For 12 crystals that contain cobalt we calculated the density of states near the Fermi level and maximum atomic spin moment with r2SCAN, running GPAW, and the results are summarised below. Before the calculations, the structures were relaxed using PBE.

| crystal | DOS within 0.2 eV of the Fermi level (states/eV per atom) | max. spin moment of an atom (μB) |
|---|---|---|
| CoBC (P-6m2) | 0.44 | 1.800 |
| MnGaCo2 (Heusler) | 0.71 | 2.953 |
| SrCaCo2O4 (I4/mmm) | 0.61 | 2.069 |
| CoAg (P4/nmm) | 0.59 | 2.006 |
| FeCoB2 (Pmn2_1) | 0.45 | 1.865 |
| AlCoAgIr (F-43m) | 0.50 | 1.719 |
| ScCo3P2 (P6/mmm) | 0.49 | 0.051 |
| Co4AgRh (P-6) | 0.73 | 2.042 |
| AlCoNiIr (F-43m) | 0.45 | 1.681 |
| MnCo2Ge (Heusler) | 0.33 | 3.179 |
| BeCo (CsCl type) | 0.89 | 0.555 |
| CoMoSi (half-Heusler) | 1.02 | 0.502 |

Of these crystals, CoMoSi has the highest density of states near the Fermi level, at 1.02 states/eV per atom, whilst MnCo2Ge has the lowest density of states near the Fermi level, at 0.33 states/eV per atom. In this table there is no clear relation between density of states near the Fermi level and maximum atomic spin moment.